Below are 10 lanthanum-doped crystals that contain oxygen. The columns give their change in volume per atom and distance to the site's neighbours. These values come from PET-OMAD-S calculations in UPET 0.3.1.

<table>
<tr><th>crystal</th><th>crystal structure</th><th>defect</th><th>change in volume (%)</th><th>mean distance to neighbours (Å)</th></tr>
<tr><td>BaTi2As2O</td><td>P4/mmm</td><td>La-doped, cell of 24 atoms</td><td>-2.8</td><td>3.74</td></tr>
<tr><td>BaMoO3</td><td>cubic perovskite</td><td>La-doped, cell of 40 atoms</td><td>-0.4</td><td>2.81</td></tr>
<tr><td>Sr3Ti2NbO9</td><td>P4/mmm</td><td>La-doped, cell of 30 atoms</td><td>0.5</td><td>2.78</td></tr>
<tr><td>Ba6NO3F2</td><td>C2/m</td><td>La-doped, cell of 36 atoms</td><td>-1.0</td><td>2.74</td></tr>
<tr><td>Ba2CuHgO4</td><td>P4/mmm</td><td>La-doped, cell of 32 atoms</td><td>-0.2</td><td>2.67</td></tr>
<tr><td>SrCu2O3</td><td>Pmmn</td><td>La-doped, cell of 48 atoms</td><td>0.0</td><td>2.59</td></tr>
<tr><td>CaCu2O3</td><td>Pmmn</td><td>La-doped, cell of 48 atoms</td><td>1.6</td><td>2.48</td></tr>
<tr><td>ZrHf2TiO8</td><td>I-42m</td><td>La-doped, cell of 48 atoms</td><td>3.3</td><td>2.43</td></tr>
<tr><td>Zn3CdO4</td><td>P-4m2</td><td>La-doped, cell of 32 atoms</td><td>2.3</td><td>2.31</td></tr>
<tr><td>MgZn3O4</td><td>Amm2</td><td>La-doped, cell of 32 atoms</td><td>4.3</td><td>2.30</td></tr>
</table>

Crystals with a larger change in volume per atom mostly have a smaller distance to the site's neighbours. This is a tendency, not a strict rule. Compare La-doped Sr3Ti2NbO9 with La-doped Ba2CuHgO4. The change in volume per atom is larger for La-doped Sr3Ti2NbO9, at 0.5 % against -0.2 %. The distance to the site's neighbours of La-doped Sr3Ti2NbO9, 2.78 Å, is nevertheless larger than that of La-doped Ba2CuHgO4, 2.67 Å.